Table of band gap and ionisation energy for films with (010) faces

The table lists the band gap and ionisation energy of 9 films with (010) faces, calculated with LDA in SIESTA 5.4.2. The geometries used here come from relaxations with PBEsol.

\begin{tabular}{lrrrr}
\hline
crystal & crystal structure & film & band gap (eV) & ionisation energy (eV) \\
\hline
YScN2(010) & C2/m & 6.6 Å & 0.8 & 2.97 \\
Si5Sn(010) & Imm2 & 17.8 Å, H-capped & 0.4 & 4.38 \\
Hg4TeSeS2(010) & Cm & 10.8 Å & 0.7 & 5.32 \\
Ta2O5(010) & Pmmn & 13.0 Å & 0.7 & 5.79 \\
ZrHfO4(010) & P2\_1/m & 5.4 Å & 2.9 & 5.96 \\
K4NaCl5(010) & Immm & 9.2 Å & 5.0 & 6.25 \\
Zn2SeS(010) & Cm & 3.9 Å & 3.4 & 6.27 \\
NbAlO4(010) & Pnc2 & 11.5 Å & 2.9 & 7.43 \\
CaF2(010) & Pnma & 7.1 Å & 7.0 & 7.95 \\
\hline
\end{tabular}

Crystals with a larger band gap mostly have a higher ionisation energy as well. K4NaCl5(010) and NbAlO4(010) go against this: K4NaCl5(010) has the larger band gap (5.0 eV against 2.9 eV), yet its ionisation energy is lower (6.25 eV against 7.43 eV). The extremes of band gap are CaF2(010) with 7.0 eV and Si5Sn(010) with 0.4 eV.